### Basal-plane lattice thermal conductivity at 300 K and shear modulus of crystals of space group P-4m2

UPET 0.3.1 calculations at the PET-OMat-S level gave the basal-plane lattice thermal conductivity at 300 K and shear modulus of the 7 crystals of space group P-4m2 listed here.

```
crystal  basal-plane lattice thermal conductivity at 300 K (W/(m K))  shear modulus (GPa)
Cd2TeSe                                                          4.7                   14
InAlSb2                                                         14.4                   22
Zn2SeS                                                          15.8                   31
Mg2SeS                                                          17.8                   17
SiGe3                                                           49.0                   48
ScInN2                                                          64.4                   46
AlBAs2                                                          79.2                   60
```

Basal-plane lattice thermal conductivity at 300 K and shear modulus mostly rise together here. One exception: Mg2SeS has a higher basal-plane lattice thermal conductivity at 300 K than InAlSb2 (17.8 W/(m K) against 14.4 W/(m K)), while its shear modulus is lower (17 GPa against 22 GPa). AlBAs2 has the highest shear modulus in the table (60 GPa), and Cd2TeSe has the lowest (14 GPa). Mean shear modulus: 21 GPa for the 3 crystals that contain selenium, 44 GPa for the rest.